# Calculated mean nearest-neighbour distance and density of crystals that contain ruthenium

For 12 crystals that contain ruthenium, the mean nearest-neighbour distance and density were calculated with PBE, using Quantum ESPRESSO. The values are collected below. Unlike the other columns, the mean atomic mass comes from the formula, not from the calculations.

| crystal | structure | mean atomic mass (u) | mean nearest-neighbour distance (Å) | density (g/cm³) |
|---|---|---|---|---|
| TaV4RuO12 | Cmmm | 37.7 | 1.916 | 6.005 |
| Co2NiRuSi8 | R3m | 41.9 | 2.316 | 5.155 |
| Co2NiRuSi8 | C2/m | 41.9 | 2.326 | 5.147 |
| NiRuSi4 | R-3m | 45.4 | 2.375 | 5.267 |
| Cu2Ru3 | P-3m1 | 86.1 | 2.438 | 9.988 |
| Al2CoRu | P4/mmm | 53.5 | 2.529 | 7.028 |
| CoRu | P3m1 | 80.0 | 2.529 | 10.649 |
| RuMo2 | fluorite | 97.7 | 2.585 | 9.150 |
| CoNiPdRu | Pmmm | 81.3 | 2.588 | 10.379 |
| CoRu4 | R-3m | 92.6 | 2.630 | 11.517 |
| PtRu3 | P-6m2 | 124.6 | 2.644 | 14.539 |
| RhRu | P4/nmm | 102.0 | 2.683 | 12.154 |

No crystal here has a mean nearest-neighbour distance above that of RhRu, which is 2.683 Å, and none has one below that of TaV4RuO12, which is 1.916 Å. The mean nearest-neighbour distance and the mean atomic mass tend to go together. A larger mean nearest-neighbour distance usually comes with a higher mean atomic mass. This does not hold for Al2CoRu against Cu2Ru3. With 2.529 Å its mean nearest-neighbour distance is larger than the 2.438 Å of Cu2Ru3, but its mean atomic mass is lower: 53.5 u compared with 86.1 u.